We report the linear thermal expansion coefficient at 300 K, bulk modulus and Young's modulus of 7 crystals that contain indium, calculated at the PET-OMAD-S level with UPET.

```
crystal     structure  linear thermal expansion at 300 K (×10⁻⁶/K)  bulk modulus (GPa)  Young's modulus (GPa)
In3SbAs2        I-4m2                                          5.7               48.04                  56.83
Al2InCu3O6       C2/m                                          6.5              161.00                 166.19
ZnGaInTe4         I-4                                         10.3               35.55                  49.14
InBr             Cmcm                                         45.0               21.27                  21.58
AlGaIn2As4      P-42m                                          3.9               58.99                  74.24
Ga2InAs3        I-4m2                                          6.2               59.64                  77.83
ScInN2         P4/mmm                                         10.4              181.69                 287.70
```

At the two ends of the Young's modulus range sit ScInN2, with 287.70 GPa, and InBr, with 21.58 GPa. Ranked by the Young's modulus or by the bulk modulus, the crystals appear in the same sequence.